Computed effective hole mass, band gap and formation energy for crystals that contain oxygen

We report here the effective hole mass, band gap and formation energy of 7 crystals that contain oxygen, as calculated at the PBE level in GPAW.

\begin{tabular}{lrrr}
\hline
crystal & hole mass (mₑ) & band gap (eV) & formation energy (eV/atom) \\
\hline
TaPb2BiO6 (Amm2) & 0.7 & 1.798 & -1.665 \\
RbCa4AsO3 (P-6m2) & 2.1 & 1.333 & -1.896 \\
ZrSi2GeO8 (I-4m2) & 2.1 & 1.214 & -2.382 \\
TiWO5 (Pmc2\_1) & 3.9 & 2.261 & -2.425 \\
HfTi3S2O6 (C2/m) & 0.4 & 0.302 & -2.452 \\
Ba3MgZn2B3O9F3 (R3) & 2.2 & 3.812 & -2.687 \\
ZrHfSi2O8 (Cmm2) & 2.3 & 2.918 & -2.827 \\
\hline
\end{tabular}

Values of the effective hole mass range from 0.4 mₑ for HfTi3S2O6 to 3.9 mₑ for TiWO5. Crystals with a larger band gap generally have a larger effective hole mass as well. Ba3MgZn2B3O9F3 and TiWO5 depart from this pattern: with 3.812 eV against 2.261 eV, Ba3MgZn2B3O9F3 has the larger band gap, yet its effective hole mass of 2.2 mₑ is smaller than the 3.9 mₑ found for TiWO5. The calculations say nothing about the synthesisability of these crystals, some of which have been proposed only on paper.